The values of density and mean nearest-neighbour distance shown here for 12 crystals of space group P3m1 come from revTPSS calculations carried out in VASP 6.6.1. Unlike the other columns, the mean atomic mass comes straight from the formula rather than from the calculations.

| crystal | density (g/cm³) | mean nearest-neighbour distance (Å) | mean atomic mass (u) |
|---|---|---|---|
| NaLiSO | 1.94 | 2.03 | 19.5 |
| ScGaN2 | 4.53 | 2.00 | 35.7 |
| AlGa2AsN2 | 5.17 | 2.02 | 44.9 |
| Ga2PN | 4.88 | 2.07 | 46.1 |
| Ga2AsN | 5.66 | 2.10 | 57.1 |
| TiNbWN3 | 10.03 | 2.14 | 61.1 |
| In2CS | 5.39 | 2.29 | 68.4 |
| Ga2SbN | 6.39 | 2.25 | 68.8 |
| Ge7Sn | 5.29 | 2.49 | 78.4 |
| TaVC | 11.01 | 2.09 | 81.3 |
| ZrTaC | 10.43 | 2.22 | 94.7 |
| Hg2TeSe | 7.69 | 2.73 | 151.9 |

The mean atomic mass and the density go roughly together in this table, in that a higher mean atomic mass usually comes with a higher density. One exception is Ge7Sn against TiNbWN3: Ge7Sn has the higher mean atomic mass (78.4 u against 61.1 u), yet its density is lower, at 5.29 g/cm³ compared with 10.03 g/cm³.

Ge7Sn is less dense than TiNbWN3 despite its heavier atoms. This is because each atom occupies more space: 24.6 Å³ against 10.1 Å³. Hg2TeSe and TaVC go against the tendency as well. With 151.9 u, Hg2TeSe has the higher mean atomic mass (the figure for TaVC is 81.3 u), but at 7.69 g/cm³ its density is lower than that of TaVC, 11.01 g/cm³. Hg2TeSe has heavier atoms than TaVC but is less dense. The reason is the volume per atom, which is 32.8 Å³ for Hg2TeSe and 12.3 Å³ for TaVC. Replacing one element by the one below it in its group gives the series Ga2PN 4.88 g/cm³, Ga2AsN 5.66 g/cm³, Ga2SbN 6.39 g/cm³, and the density rises each time.